Computed density and lattice parameter a for crystals with the wurtzite structure

For 10 crystals with the wurtzite structure I ran PBEsol+D3 calculations in SIESTA 5.4.2 to get the density and lattice parameter a. The values are in the table. Mean atomic masses follow from the formulas alone.

\begin{tabular}{lrrr}
\hline
crystal & density (g/cm³) & mean atomic mass (u) & a (Å) \\
\hline
MgTe & 3.831 & 75.95 & 4.5506 \\
CdTe & 5.970 & 120.00 & 4.5569 \\
AlSb & 4.229 & 74.37 & 4.3429 \\
InAs & 5.590 & 94.87 & 4.2957 \\
AlAs & 3.688 & 50.95 & 4.0082 \\
GaAs & 5.268 & 72.32 & 3.9964 \\
GaN & 6.119 & 41.87 & 3.1786 \\
AlP & 2.351 & 28.98 & 3.8576 \\
AgI & 6.040 & 117.39 & 4.5572 \\
CdS & 4.948 & 72.23 & 4.1070 \\
\hline
\end{tabular}

AgI has the largest lattice parameter a in the table (4.5572 Å), and GaN has the smallest lattice parameter a (3.1786 Å). As a rough rule, a larger lattice parameter a comes with a higher mean atomic mass in these crystals.

I note MgTe as an exception. Against InAs, it has the larger lattice parameter a (4.5506 Å against 4.2957 Å), while its mean atomic mass is lower (75.95 u against 94.87 u). Going down the group in the series AlP 3.8576 Å, AlAs 4.0082 Å, AlSb 4.3429 Å, the lattice parameter a rises at each step.